# Films with (11-20) faces: mean nearest-neighbour distance, band gap, work function and density of states near the Fermi level

For 8 films with (11-20) faces, the mean nearest-neighbour distance, band gap, work function and density of states near the Fermi level were calculated with r2SCAN using the unnamed plane-wave code, and the results are collected in the table below.

| crystal | crystal structure | film | mean nearest-neighbour distance (Å) | band gap (eV) | work function (eV) | DOS within 0.2 eV of the Fermi level (states/eV per atom) |
|---|---|---|---|---|---|---|
| MgSc2N(11-20) | P6_3/mmc | 8.0 Å | 2.3629 | 0.0 | 3.279 | 0.955 |
| RuO3(11-20) | P6_322 | 9.4 Å | 1.8068 | 0.0 | 6.789 | 0.466 |
| NbMoN2(11-20) | P-6m2 | 7.2 Å | 2.1069 | 0.0 | 4.309 | 0.495 |
| NbN(11-20) | NiAs type | 6.0 Å | 2.0746 | 0.0 | 3.795 | 0.569 |
| V3Al2WC2(11-20) | P3m1 | 5.8 Å | 2.1333 | 0.0 | 3.970 | 0.664 |
| TiMoC2(11-20) | P-6m2 | 3.6 Å | 1.9870 | 0.0 | 3.956 | 0.615 |
| TiTaNbC3(11-20) | P3m1 | 9.3 Å | 2.1280 | 0.0 | 3.833 | 0.358 |
| MoSiC2(11-20) | P3m1 | 7.7 Å | 1.8884 | 0.0 | 4.596 | 0.454 |

Of the crystals in the table, MgSc2N(11-20) has the largest mean nearest-neighbour distance (2.3629 Å) and RuO3(11-20) the smallest (1.8068 Å). The mean nearest-neighbour distance and the work function tend to move in opposite directions: crystals with a larger mean nearest-neighbour distance mostly show a smaller work function. V3Al2WC2(11-20) departs from this tendency: its mean nearest-neighbour distance is larger than that of NbN(11-20) (2.1333 Å against 2.0746 Å), yet its work function is larger (3.970 eV against 3.795 eV). The same irregularity appears for NbMoN2(11-20) relative to TiMoC2(11-20). Here NbMoN2(11-20) has the larger mean nearest-neighbour distance of the two, with 2.1069 Å against 1.9870 Å, and yet its work function is larger, amounting to 4.309 eV as against 3.956 eV for TiMoC2(11-20).